Below are the change in volume per atom and distance to the site's neighbours of 17 point defects in crystals that contain phosphorus, all calculated in VASP at the PBE level.

| crystal | crystal structure | defect | change in volume (%) | mean distance to neighbours (Å) |
|---|---|---|---|---|
| InP3 | R-3m | 4.17% As | 0.6 | 2.35 |
| Al3GaSb2P2 | R3m | 25% Te | 6.4 | 2.77 |
| BP | I-4m2 | Be-doped, +1.5% biaxial strain in the (001) plane, cell of 32 atoms | 0.6 | 2.07 |
| AlGa5P6 | P3m1 | 6.67% Sn | 1.9 | 2.55 |
| MgCuP | Pnma | 25% Se | 6.2 | 2.81 |
| Au2P3 | C2/m | Cu-doped, cell of 30 atoms | -1.3 | 2.28 |
| In4As3P | Cm | 8.33% Si | -0.2 | 2.61 |
| In4SbP3 | P-43m | C-doped, cell of 32 atoms | -2.8 | 2.25 |
| In2AsP | P-4m2 | Sb-doped, cell of 32 atoms | 1.4 | 2.80 |
| GaAlP2 | Cm | Ge-doped, cell of 24 atoms | 0.6 | 2.44 |
| Al2PN | R3m | 14.3% Ge | -0.4 | 2.37 |
| NbP | I4_1md | Ti-doped, cell of 36 atoms | -0.1 | 2.52 |
| ZnGeAsP | R3m | 25% Al | 1.1 | 2.45 |
| Ga2PN | P3m1 | 12.5% Si | -0.2 | 1.79 |
| TaNbP2 | Imm2 | 16.7% Si | 1.1 | 2.59 |
| Ga4InAs3P2 | R3m | 16.7% Bi | 3.8 | 2.74 |
| In2PN | P3m1 | O-doped, cell of 36 atoms | 1.0 | 2.40 |

Crystals with a larger change in volume per atom mostly have a larger distance to the site's neighbours as well. O-doped In2PN goes against this: its change in volume per atom is larger than that of In4As3P with 8.33% Si (1.0 % against -0.2 %), yet its distance to the site's neighbours is smaller (2.40 Å against 2.61 Å).